**Band gaps: results for crystals of two elements**

This table covers 8 crystals of two elements. Listed are band gaps, calculated at the HSE06 level with VASP. All structures had been relaxed with r2SCAN before these calculations. Mean atomic mass comes directly from the chemical formula, not from the calculations.

```
crystal	structure	mean atomic mass (u)	band gap (eV)
SrO2	I4/mmm	39.9	4.678
SnF3	Fm-3m	43.9	4.119
BeSe	zinc blende	44.0	3.522
Ga2S3	Imm2	47.1	2.641
SiS2	rutile	30.7	0.868
HgS	R3m	116.3	0.453
GeTe2	rutile	109.3	0.000
HgAs2	I4_122	116.8	0.000
```

Band gap and mean atomic mass tend to move in opposite directions: where band gap is larger, mean atomic mass is usually lower. SnF3 and SiS2 run against this tendency. SnF3 has the larger band gap, 4.119 eV against 0.868 eV, yet its mean atomic mass is higher: 43.9 u against 30.7 u.